### Density and volume per atom of crystals of two elements

Below are calculated values of the density and volume per atom for 14 crystals of two elements. The method throughout was BLYP+D3, run in VASP. The mean atomic mass given in the table is simply taken from the formula of each crystal.

```
crystal	structure	mean atomic mass (u)	density (g/cm³)	volume per atom (Å³)
YSb	rock salt	105.3	5.73	30.52
BeTe	zinc blende	68.3	4.96	22.87
TaSe2	P6_3/mmc	113.0	8.14	23.04
SiC	P6_3mc	20.0	3.15	10.58
Li2Se	antifluorite	31.0	3.11	16.54
ZrO2	P4_2/nmc	41.1	5.88	11.61
TaSe2	CdI2 type	113.0	8.09	23.18
TiS3	P2_1/m	36.0	3.08	19.39
NdTe	zinc blende	135.9	4.72	47.85
CdO	rock salt	64.2	7.60	14.02
BaO2	I4/mmm	56.4	5.35	17.51
PbSe	rock salt	143.1	7.21	32.97
BaS	rock salt	84.7	4.17	33.74
Al2O3	R-3	20.4	3.73	9.09
```

The density is highest for TaSe2 (P6_3/mmc) (8.14 g/cm³) and lowest for TiS3 (3.08 g/cm³). By and large, the density rises with the mean atomic mass. Crystals whose mean atomic mass is higher tend to have a density that is higher.

Compare NdTe and CdO. Although NdTe has the higher mean atomic mass (135.9 u, with 64.2 u for CdO), its density is lower, at 4.72 g/cm³ against 7.60 g/cm³. Why is NdTe less dense than CdO when its atoms are heavier? Its volume per atom is 47.85 Å³, against 14.02 Å³, and that more than cancels the extra mass. BaS and ZrO2 also break the pattern. Although BaS has a higher mean atomic mass than ZrO2 (84.7 u and 41.1 u respectively), its density is lower: 4.17 g/cm³, compared with 5.88 g/cm³. BaS is less dense than ZrO2 despite its heavier atoms, because they take up more room (33.74 Å³ per atom against 11.61 Å³). Averaged over the 4 crystals that contain selenium, the density is 6.64 g/cm³. For the remainder the average is 4.84 g/cm³.